We ran SevenNet-0 calculations in SevenNet for 15 crystals that contain niobium, and the table shows the resulting formation energy and density. Keep in mind that the mean atomic mass comes from the chemical formula, not from the calculations.

```
crystal     structure  formation energy (eV/atom)  mean atomic mass (u)  density (g/cm³)
TaNb5C3N3          Cm                       −0.79                    60             8.93
NbN             P-62m                       −0.88                    53             7.55
Sr2NbBiO6        Amm2                       −2.41                    57             3.91
Li3TaNb2O9       Cmmm                       −2.45                    35             4.65
Nb4N3          I4/mmm                       −0.94                    59             8.04
TaNb5As2P4       Imm2                       −0.83                    77             7.57
Nb3Co8           C2/m                       −0.14                    68             9.20
ZrHf2NbN4      P4/mmm                       −1.57                    75            10.55
Nb2Mn3Mo         R-3m                       −0.15                    74             8.55
Ta2NbN3          Amm2                       −1.02                    83            12.49
HfNb5N6          C2/m                       −1.16                    61             9.06
BaZrNbSnO6       P4mm                       −2.56                    54             6.05
Zr3Nb2N5         R-3m                       −1.41                    53             7.45
TaNb3CN3         P3m1                       −0.57                    64             7.80
Nb3MoN4         P-6m2                       −0.78                    54             8.27
```

Crystals with a higher density tend to have a higher mean atomic mass as well, though not in every case. One exception is TaNb5C3N3. Its density is higher than that of TaNb5As2P4 (8.93 g/cm³ against 7.57 g/cm³), yet its mean atomic mass is lower (60 u against 77 u). Even with heavier atoms, TaNb5As2P4 is less dense than TaNb5C3N3, since its volume per atom of 16.81 Å³ is larger than the 11.21 Å³ of TaNb5C3N3. Of the crystals in the table, 3 contain oxygen. Their mean density is 4.87 g/cm³, while the rest average 8.79 g/cm³.